### Defect formation energy, gap between filled and empty levels and outward shift of the neighbours of point defects in crystals that contain selenium

The table below lists the defect formation energy, gap between filled and empty levels and outward shift of the neighbours of 15 point defects in crystals that contain selenium, all calculated with r2SCAN in VASP 6.6.1.

| crystal | crystal structure | defect | defect formation energy (eV) | gap between filled and empty levels (eV) | mean outward shift of neighbours (Å) |
|---|---|---|---|---|---|
| Cd2SeS | P3m1 | S vacancy (site 3 of 3), cell of 35 atoms | 3.082 | 1.3 | -0.372 |
| Cd2TeSe | R3m | Te-on-Se antisite, cell of 28 atoms | 0.326 | 0.8 | 0.136 |
| Zn3Te2Se | P3m1 | Zn vacancy (site 4 of 6), cell of 35 atoms | 2.380 | 0.0 | -0.181 |
| BeCd3Se2S2 | P3m1 | S vacancy (next to 4 Cd), cell of 31 atoms | 2.997 | 1.2 | -0.360 |
| PbBi2Se4 | – | Se vacancy (3-fold site), sheet, cell of 27 atoms | 1.964 | 0.5 | -0.063 |
| Na4Ag4Te2SeS | I4mm | Se-on-Ag antisite, cell of 24 atoms | 1.232 | 0.0 | 0.019 |
| BiSb3Te2Se4 | – | Sb vacancy (site 3 of 3), sheet, cell of 19 atoms | 2.102 | 0.0 | 0.051 |
| Zn3SeS2 | P3m1 | Se vacancy (site 1 of 2), cell of 35 atoms | 3.634 | 1.9 | -0.325 |
| Hg2SeS | P3m1 | Hg vacancy (next to 3 S and 1 Se), cell of 35 atoms | 2.210 | 0.0 | -0.137 |
| CdCu2GeSe4 | I-42m | Cd vacancy, cell of 31 atoms | 1.887 | 0.0 | -0.213 |
| RuSe2 | Pa-3 | Ru vacancy, cell of 23 atoms | 1.250 | 0.0 | 0.046 |
| MgZn3Se2S2 | P3m1 | S vacancy (next to 3 Mg and 1 Zn), cell of 31 atoms | 4.371 | 1.9 | -0.243 |
| Al2Se3 | Cc | Se vacancy (site 3 of 3), cell of 29 atoms | 2.765 | 2.5 | 0.090 |
| ZnHgSeS | R3m | S vacancy, cell of 27 atoms | 1.771 | 0.7 | -0.032 |
| Al4TeSeS2 | – | Se vacancy, sheet, cell of 31 atoms | 3.862 | 1.5 | -0.222 |

There is a general tendency for the outward shift of the neighbours to be smaller where the defect formation energy is higher. An exception is the Se vacancy in Al2Se3: its defect formation energy (2.765 eV) is higher than that of the Cd vacancy in CdCu2GeSe4 (1.887 eV), yet its outward shift of the neighbours, 0.090 Å, is larger than that of the Cd vacancy in CdCu2GeSe4 (-0.213 Å). The lowest defect formation energy is found for the Te-on-Se antisite in Cd2TeSe (0.326 eV), the highest defect formation energy for the S vacancy in MgZn3Se2S2 (4.371 eV). A mean defect formation energy of 2.895 eV is found for the 8 entries that contain sulfur, while the remaining entries give 1.811 eV. In these calculations the defects carry no charge, and the energies are referenced to the pure elements, with which atoms are exchanged.